# Ionisation energy and band gap for films that contain bromine, as calculated

Calculations with HSE06 in VASP give the ionisation energy and band gap for the 6 films that contain bromine in the table below. Before these calculations, the structures were relaxed with a different method, r2SCAN.

<table>
<tr><th>crystal</th><th>crystal structure</th><th>film</th><th>ionisation energy (eV)</th><th>band gap (eV)</th></tr>
<tr><td>KSn2AsBr2(11-20)</td><td>P-6m2</td><td>6.3 Å</td><td>4.679</td><td>0.65</td></tr>
<tr><td>Cs2ScCoBr6(10-10)</td><td>P-3m1</td><td>13.1 Å</td><td>4.170</td><td>2.12</td></tr>
<tr><td>Rb2CuBr2Cl2(001)</td><td>Cmce</td><td>10.7 Å</td><td>7.180</td><td>2.22</td></tr>
<tr><td>CuBr(110)</td><td>zinc blende</td><td>8.1 Å</td><td>6.229</td><td>2.89</td></tr>
<tr><td>PbHBrO(100)</td><td>Pnma</td><td>7.3 Å</td><td>7.182</td><td>3.89</td></tr>
<tr><td>KBrO3(11-20)</td><td>R3m</td><td>11.8 Å</td><td>7.492</td><td>5.61</td></tr>
</table>

The ionisation energy ranges from 4.170 eV for Cs2ScCoBr6(10-10) up to 7.492 eV for KBrO3(11-20). There is a tendency for the band gap and the ionisation energy to rise together: crystals with a larger band gap usually have a higher ionisation energy. One exception: Cs2ScCoBr6(10-10) has a larger band gap than KSn2AsBr2(11-20) (2.12 eV against 0.65 eV), while its ionisation energy is lower (4.170 eV against 4.679 eV).